## On the energy above the bulk, mean nearest-neighbour distance and layer spacing of sheets that contain sulfur

For 13 sheets that contain sulfur, the energy above the bulk, mean nearest-neighbour distance and layer spacing were calculated with r2SCAN+rVV10 using VASP 6.6.1, and the results are given in the following table.

| crystal | form | energy above the bulk (J/m²) | mean nearest-neighbour distance (Å) | layer spacing (Å) |
|---|---|---|---|---|
| SnPS3 | 3 layers | 0.25 | 2.20 | 6.44 |
| HfTiSe2S2 | 2 layers | 0.33 | 2.50 | 6.02 |
| Sb4Se3S3 | 2 layers | 0.29 | 2.65 | 9.55 |
| Hf2TiS6 | 2 layers | 0.32 | 2.46 | 5.86 |
| GeS | 4 layers | 0.49 | 2.42 | 5.28 |
| WS2 | 3 layers | 0.39 | 2.40 | 6.26 |
| TaWSeS3 | 2 layers | 0.39 | 2.44 | 6.40 |
| ZrHfTe2S2 | 3 layers | 0.32 | 2.65 | 6.52 |
| VSn2Se5S | 2 layers | 0.31 | 2.50 | 5.96 |
| GeSn2Se3S3 | 2 layers | 0.29 | 2.54 | 6.10 |
| MnPS3 | 2 layers | 0.27 | 2.14 | 6.48 |
| TaWS4 | 2 layers | 0.40 | 2.43 | 6.16 |
| MoTeS | 2 layers | 0.54 | 2.52 | 6.73 |

Within this table, the layer spacing showed no consistent dependence on the mean nearest-neighbour distance.